## Point defects in crystals that contain nitrogen and their calculated maximum gap near the Fermi level and maximum atomic spin moment

Each row is one of 8 point defects in crystals that contain nitrogen, and the columns give the maximum gap near the Fermi level and maximum atomic spin moment. The numbers are calculated, using LDA as implemented in CP2K 2026.2. Before any of this, the structures had already been relaxed with PBEsol.

\begin{tabular}{lrrrr}
\hline
crystal & crystal structure & defect & max. gap near the Fermi level (eV) & max. spin moment of an atom (μB) \\
\hline
Al4GaIn7N12 & P3m1 & Al vacancy (site 1 of 2), cell of 23 atoms & 0.2 & 0.75 \\
GaAlN2 & P3m1 & Ga vacancy, cell of 35 atoms & 2.2 & 0.66 \\
GaN & wurtzite & Se-doped, cell of 36 atoms & 1.5 & 0.46 \\
MgGeN2 & Pna2\_1 & N vacancy (site 2 of 2), cell of 31 atoms & 1.6 & 0.30 \\
ScAl3N4 & P3m1 & Cd-doped, cell of 32 atoms & 2.3 & 0.30 \\
Ge3N4 & I-43d & N vacancy, cell of 27 atoms & 0.9 & 0.19 \\
Ge2SiN4 & Cc & Ga-doped, cell of 28 atoms & 2.6 & 0.14 \\
Si3Ge3N8 & C2 & Ga-doped, cell of 28 atoms & 2.7 & 0.11 \\
\hline
\end{tabular}

In general, a larger maximum atomic spin moment comes with a smaller maximum gap near the Fermi level in this table, with some exceptions. The Ga vacancy in GaAlN2 and the N vacancy in Ge3N4 go against the trend. The Ga vacancy in GaAlN2 has the larger maximum atomic spin moment of the two (0.66 μB versus 0.19 μB), but its maximum gap near the Fermi level of 2.2 eV is larger than the 0.9 eV we get for the N vacancy in Ge3N4.